The values below are calculated, not measured. They give the density and volume per atom of 8 crystals that contain gallium, from MACE-MPA-0 runs in MACE 0.3.16. The mean atomic mass comes from the formula alone, not from the calculations.

```
crystal,structure,density (g/cm³),volume per atom (Å³),mean atomic mass (u)
Al3Ga2InN6,P3m1,4.91,11.814,35
ZnGa2In2CuO8,Pm,6.11,12.149,45
Ga2CoNi,P4mm,8.74,12.206,64
GaCuPtAs,P3m1,9.87,16.963,101
Al2Ga2As2PN,Cm,4.21,19.159,49
Hf5GaSn3,P6_3/mcm,11.71,20.770,146
Ga4InAs5,R3m,5.13,24.864,77
Ga4Sb3As,P-43m,5.28,28.285,90
```

Hf5GaSn3 has the highest density in the table, 11.71 g/cm³. Al2Ga2As2PN has the lowest, 4.21 g/cm³. Crystals with a higher mean atomic mass mostly have a higher density as well. There are exceptions. Among the departures from this tendency is Ga4InAs5. Its mean atomic mass of 77 u exceeds the 45 u of ZnGa2In2CuO8, whereas its density (5.13 g/cm³) is lower than the 6.11 g/cm³ found for ZnGa2In2CuO8. Ga4InAs5 is less dense than ZnGa2In2CuO8 because its atoms take up more room. The volume per atom is 24.864 Å³ for Ga4InAs5 and 12.149 Å³ for ZnGa2In2CuO8. This is enough to outweigh the heavier atoms of Ga4InAs5, since density is mass per atom over volume per atom. Ga4Sb3As and Ga2CoNi also break the trend. The mean atomic mass of Ga4Sb3As is higher, at 90 u against 64 u. But the density of Ga4Sb3As is lower, at 5.28 g/cm³ against 8.74 g/cm³. Compared with Ga2CoNi, the crystal Ga4Sb3As has heavier atoms. It is still less dense. The whole reason lies in the volume per atom, which is 28.285 Å³ for Ga4Sb3As and only 12.206 Å³ for Ga2CoNi. Density is the mean atomic mass divided by that volume. Group the crystals that contain indium. There are 3 of them, with a mean density of 5.38 g/cm³. The others average 7.96 g/cm³.